**Computed mean nearest-neighbour distance and effective electron mass of crystals of space group P2/m**

The following table holds the mean nearest-neighbour distance and effective electron mass of 8 crystals of space group P2/m. Each value was obtained from a PBE calculation in VASP.

| crystal | mean nearest-neighbour distance (Å) | electron mass (mₑ) |
|---|---|---|
| Cs5RbBr6 | 3.746 | 0.327 |
| Ca3Mg3N4 | 2.142 | 0.133 |
| Sc2AlInN4 | 2.196 | 0.514 |
| YAl5N6 | 2.047 | 0.436 |
| YScO3 | 2.150 | 1.191 |
| MgZnSi2O6 | 1.773 | 0.377 |
| Cd4SiSnO8 | 2.061 | 0.151 |
| Si5Ge | 2.374 | 0.268 |

The mean nearest-neighbour distance ranges from 1.773 Å for MgZnSi2O6 to 3.746 Å for Cs5RbBr6. The mean nearest-neighbour distance and the effective electron mass show no clear relation in this table. Ca3Mg3N4 and YScO3 match closely in mean nearest-neighbour distance, at 2.142 Å and 2.150 Å respectively. Their effective electron masses, 0.133 mₑ and 1.191 mₑ, do not.